### The minimum optical phonon frequency, maximum zone-centre phonon frequency without LO shift and density of crystals of space group P4/nmm that contain phosphorus

The following table gathers the minimum optical phonon frequency, maximum zone-centre phonon frequency without LO shift and density of 10 crystals of space group P4/nmm that contain phosphorus. All values come from calculations with MACE-MPA-0, carried out in MACE 0.3.16.

```
crystal  min. optical phonon at Γ (cm⁻¹)  max. phonon at Γ, no LO shift (cm⁻¹)  density (g/cm³)
CaGeBP                              44.4                                609.85              3.5
LaNiBP                              65.4                                542.02              5.9
Li2CeP2                             81.1                                530.16              4.2
ZrCoP2                              93.4                                360.35              6.2
BaMgPCl                             45.6                                337.04              3.5
LiSnP                               49.1                                329.41              3.8
LaCoPS                              84.6                                322.82              5.9
TaSiP                               88.4                                308.20              8.9
ThP2                              -259.1                                286.49              7.5
CeAsP                              -73.7                                225.96              6.3
```

In most cases, a crystal with a higher density has a lower maximum zone-centre phonon frequency without LO shift, though this should be read as a tendency rather than a strict rule. The tendency does not hold for LaNiBP and BaMgPCl. With a higher density (5.9 g/cm³ against 3.5 g/cm³), LaNiBP still has a higher maximum zone-centre phonon frequency without LO shift (542.02 cm⁻¹ against 337.04 cm⁻¹).

A negative phonon frequency in this table is the conventional way of writing an imaginary one, so its presence indicates that the structure, as given, is not stable.